Calculated formation energies of crystals of four elements

For 15 crystals of four elements, we worked out the formation energies. The method was LDA, and the program was Quantum ESPRESSO. The table shows the values. Unlike the other columns, the mean atomic mass is not calculated. It is taken from the formula.

<table>
<tr><th>crystal</th><th>structure</th><th>formation energy (eV/atom)</th><th>mean atomic mass (u)</th></tr>
<tr><td>AlInSbP</td><td>Pm</td><td>-0.19</td><td>73.63</td></tr>
<tr><td>Al2Ga3As2N3</td><td>R3m</td><td>-0.44</td><td>45.50</td></tr>
<tr><td>Ga5InSb3As3</td><td>P3m1</td><td>-0.16</td><td>87.79</td></tr>
<tr><td>Y6ScInN8</td><td>C2/m</td><td>-1.84</td><td>50.33</td></tr>
<tr><td>CoPtRu2Si8</td><td>P2/m</td><td>-0.45</td><td>56.74</td></tr>
<tr><td>HfV2WS8</td><td>P2/m</td><td>-1.01</td><td>60.06</td></tr>
<tr><td>Zr6HfTaSi8</td><td>Pm</td><td>-0.94</td><td>70.72</td></tr>
<tr><td>Mg2SnPBr3</td><td>P4/mmm</td><td>-1.01</td><td>62.57</td></tr>
<tr><td>NaLiTa2O6</td><td>R3</td><td>-2.95</td><td>48.78</td></tr>
<tr><td>Zr2HfMoN4</td><td>Pmm2</td><td>-1.78</td><td>64.11</td></tr>
<tr><td>MnFeCo3Pd3</td><td>Pmmm</td><td>0.09</td><td>75.86</td></tr>
<tr><td>Ga4Sb2AsN</td><td>R3m</td><td>0.02</td><td>76.42</td></tr>
<tr><td>InCoTeSe</td><td>P3m1</td><td>-0.20</td><td>95.08</td></tr>
<tr><td>Al3Ga3Sb5N</td><td>P3m1</td><td>-0.02</td><td>76.08</td></tr>
<tr><td>HfTaVN3</td><td>P3m1</td><td>-1.61</td><td>75.40</td></tr>
</table>

Crystals with a higher formation energy mostly have a higher mean atomic mass as well. This is a trend, not a strict rule. Al2Ga3As2N3 does not fit the trend when compared with Zr2HfMoN4. It has the higher formation energy of the two (-0.44 eV/atom and -1.78 eV/atom). However, its mean atomic mass is lower (45.50 u and 64.11 u). We split the table into two groups. The 3 crystals that contain tantalum have a mean formation energy of -1.83 eV/atom. The others average -0.58 eV/atom.